Here I have collected effective hole mass and elastic constant C11 for 13 crystals of space group R3. All values were calculated with r2SCAN, using the unnamed code.

```
crystal	hole mass (mₑ)	C11 (GPa)
Mg6Se5S	0.69	77
Si11Sn	0.25	183
Si13Sn	0.22	184
Si13Ge	0.21	194
TaNbAg2O6	1.83	241
Sc2AlN3	0.54	265
Y2AlGaO6	1.14	360
MgZnGe2O6	2.31	381
ScAlGa2O6	1.90	394
LuAl3O6	2.45	410
Zn2SiSnO6	2.43	424
HfZn2SiO6	3.00	432
Al3InO6	2.13	433
```

In most pairs of crystals, the one with the larger effective hole mass also has the higher elastic constant C11. The tendency does not hold for Mg6Se5S and Si13Ge. Although Mg6Se5S has the larger effective hole mass, 0.69 mₑ compared with 0.21 mₑ, its elastic constant C11 of 77 GPa is lower than the 194 GPa of Si13Ge.